Computed lattice parameter c and volume per atom for crystals of space group Cmc2_1 that contain phosphorus

Calculated lattice parameter c and volume per atom for 15 crystals of space group Cmc2_1 that contain phosphorus follow. Method: PET-OMAD-S, program: UPET 0.3.1.

```
crystal   c (Å)  volume per atom (Å³)
BaSrCuP2  7.391                 25.95
In3AsP2   6.897                 26.31
Ga2InP3   6.488                 21.78
In3P2N    6.413                 21.55
Ga3AsP2   6.405                 20.91
Ga2BP3    5.914                 16.71
Ga3P2N    5.897                 16.62
Si2P2O    5.830                 18.15
Al3P2N    5.807                 16.30
Al3PN2    5.328                 13.00
MoAsP     5.125                 15.46
WP2       4.971                 14.52
MoP2      4.948                 14.35
B3P2N     4.896                  9.42
Mg2PN3    4.716                 10.84
```

As a rule, the volume per atom is larger in crystals whose lattice parameter c is larger. An exception: Al3PN2 has a larger lattice parameter c than WP2 (5.328 Å, 4.971 Å), while its volume per atom of 13.00 Å³ is smaller than the 14.52 Å³ of WP2.

Of all entries, BaSrCuP2 shows the largest lattice parameter c (7.391 Å) and Mg2PN3 the smallest (4.716 Å). Averaged over the 3 crystals that contain indium, lattice parameter c is 6.599 Å. Over the remaining crystals it is 5.602 Å.